**Results for crystals that contain selenium: bulk modulus, Poisson's ratio and Young's modulus**

We calculated the bulk modulus, Poisson's ratio and Young's modulus of 11 crystals that contain selenium with PBEsol in the unnamed code and give the results in the table.

```
crystal                     bulk modulus (GPa)  Poisson's ratio  Young's modulus (GPa)
MgZnSe2 (R3m)                             55.0           0.3395                   52.9
LiInSe2 (I4_1/amd)                        43.9           0.2297                   71.2
Zn6Se5S (P31m)                            66.8           0.3101                   76.1
BaTiSe3 (cubic perovskite)                67.5           0.3114                   76.3
PbSe (rock salt)                          53.8           0.2628                   76.5
Ba2ZrTiSe6 (Fm-3m)                        66.4           0.3055                   77.5
LiSbSe2 (I4_1/amd)                        50.3           0.2431                   77.5
Pb2SeS (P4/nmm)                           56.2           0.2662                   78.8
Pb2SeS (P4/mmm)                           56.6           0.2656                   79.6
Lu2SeS (P4/mmm)                          102.4           0.3318                  103.3
Lu4SeS3 (Pm-3m)                          107.6           0.3229                  114.3
```

The bulk modulus ranges from 43.9 GPa for LiInSe2 up to 107.6 GPa for Lu4SeS3. On the whole, the Poisson's ratio rises with the bulk modulus: where the bulk modulus is higher, the Poisson's ratio tends to be higher too. Zn6Se5S and MgZnSe2 go the other way. Although the bulk modulus of Zn6Se5S is higher (66.8 GPa versus 55.0 GPa), its Poisson's ratio of 0.3101 is lower than the 0.3395 found for MgZnSe2.